# Change in volume per atom, gap between filled and empty levels and distance to the site's neighbours of sulfur-doped crystals

We calculated change in volume per atom, gap between filled and empty levels and distance to the site's neighbours for 10 sulfur-doped crystals with PBE+D3(BJ), running VASP. The values follow.

```
crystal    crystal structure                     defect  change in volume (%)  gap between filled and empty levels (eV)  mean distance to neighbours (Å)
Ge3N4                 P6_3/m  S-doped, cell of 28 atoms                 5.378                                      0.00                             2.27
Cd2PI                    R3m  S-doped, cell of 28 atoms                 0.830                                      0.00                             2.59
TiPI                    P3m1  S-doped, cell of 27 atoms                 0.389                                      0.00                             2.42
BiI                     C2/m  S-doped, cell of 24 atoms                -2.606                                      0.00                             2.61
Ti2BrN2Cl                R3m  S-doped, cell of 24 atoms                -1.010                                      0.00                             2.68
BiSbTe2Se                R3m  S-doped, cell of 35 atoms                -0.407                                      0.16                             2.98
SbOF                    Pnma  S-doped, cell of 24 atoms                 3.605                                      0.18                             2.47
Se                    P3_221  S-doped, cell of 27 atoms                -0.153                                      0.45                             2.28
ZrCl4                   P2/c  S-doped, cell of 30 atoms                -0.355                                      0.79                             2.60
Hg3AsSe4I             P6_3mc  S-doped, cell of 36 atoms                -0.416                                      1.15                             2.50
```

A larger distance to the site's neighbours tends to go with a smaller change in volume per atom, with some exceptions. S-doped Cd2PI and S-doped Se go against this tendency. The distance to the site's neighbours of S-doped Cd2PI is 2.59 Å and that of S-doped Se is 2.28 Å, but the change in volume per atom of S-doped Cd2PI, 0.830 %, is larger than that of S-doped Se, -0.153 %. The tendency likewise fails for S-doped BiSbTe2Se against S-doped BiI: a larger distance to the site's neighbours (2.98 Å against 2.61 Å) goes with a larger change in volume per atom (-0.407 % against -2.606 %). Of all entries, S-doped BiSbTe2Se has the largest distance to the site's neighbours (2.98 Å) and S-doped Ge3N4 the smallest (2.27 Å). For S-doped Ge3N4 and S-doped Se the distances to the site's neighbours are nearly equal, 2.27 Å and 2.28 Å, while the changes in volume per atom differ clearly, 5.378 % and -0.153 %.